# Crystals of space group Pmn2_1 that contain silicon: electron mean free path at 300 K, formation energy, density and lattice parameter b

For 6 crystals of space group Pmn2_1 that contain silicon, we calculated the electron mean free path at 300 K, formation energy, density and lattice parameter b with PBEsol as implemented in the unnamed plane-wave code.

```
crystal   electron mean free path at 300 K (nm)  formation energy (eV/atom)  density (g/cm³)   b (Å)
CoPtSiGe                                    9.1                      −0.540             10.7  5.3127
NiPtSiGe                                    8.8                      −0.543             10.4  5.4248
NiPtSi2                                    10.2                      −0.647              9.6  5.3435
TiPtSiGe                                    5.4                      −0.613              9.1  5.5648
NiPdSi2                                    10.6                      −0.561              6.9  5.3628
TiNiSi2                                     6.1                      −0.637              5.3  5.4310
```

In most cases, the crystals with the larger lattice parameter b have the shorter electron mean free path at 300 K. The tendency does not hold for NiPdSi2 and CoPtSiGe. Although NiPdSi2 has a larger lattice parameter b, 5.3628 Å compared with 5.3127 Å, its electron mean free path at 300 K of 10.6 nm is longer than the 9.1 nm of CoPtSiGe.